The table lists the density and volume per atom of 19 crystals of space group P4/nmm, which I calculated with PBEsol in VASP 6.6.1. Unlike the other columns, the mean atomic mass follows directly from the formula.

| crystal | mean atomic mass (u) | density (g/cm³) | volume per atom (Å³) |
|---|---|---|---|
| BeCl | 22.23 | 2.328 | 15.86 |
| CaClF | 31.51 | 3.135 | 16.69 |
| CaHBr | 40.33 | 3.475 | 19.27 |
| LiLaSO | 48.48 | 4.732 | 17.01 |
| NaFeAs | 51.25 | 4.983 | 17.08 |
| TiNi | 53.28 | 6.738 | 13.13 |
| WO3 | 57.96 | 6.909 | 13.93 |
| BaMgAsF | 63.89 | 4.649 | 22.82 |
| LaRuPO | 71.74 | 7.055 | 16.89 |
| BaMgSbF | 75.60 | 4.923 | 25.50 |
| LaAgS2 | 77.72 | 5.768 | 22.38 |
| NaScTe2 | 80.79 | 4.794 | 27.98 |
| LaBiS2O | 85.60 | 6.380 | 22.28 |
| EuCuTeF | 90.53 | 7.592 | 19.80 |
| CuI | 95.22 | 6.070 | 26.05 |
| Bi2S2O | 99.62 | 7.719 | 21.43 |
| BiBrO | 101.63 | 8.055 | 20.95 |
| BiN | 111.49 | 9.504 | 19.48 |
| PbO | 111.60 | 9.243 | 20.05 |

The highest density I found is that of BiN (9.504 g/cm³). The lowest density is that of BeCl (2.328 g/cm³). As a tendency, I see a higher density in the crystals whose mean atomic mass is higher. Compared with TiNi, NaScTe2 has a higher mean atomic mass (80.79 u against 53.28 u) and still a density that is lower (4.794 g/cm³ against 6.738 g/cm³). The lower density of NaScTe2 comes from the room its atoms occupy. Its volume per atom is 27.98 Å³, compared with 13.13 Å³ for TiNi, and this outweighs its heavier atoms. LaAgS2 likewise does not follow the tendency when compared with WO3. Its mean atomic mass is higher (77.72 u versus 57.96 u), but its density is lower (5.768 g/cm³ versus 6.909 g/cm³). I find LaAgS2 less dense than WO3, although its atoms are heavier. The explanation is the volume per atom, which is 22.38 Å³ for LaAgS2 and 13.93 Å³ for WO3. The 4 crystals that contain bismuth have a mean density of 7.915 g/cm³, the others one of 5.493 g/cm³.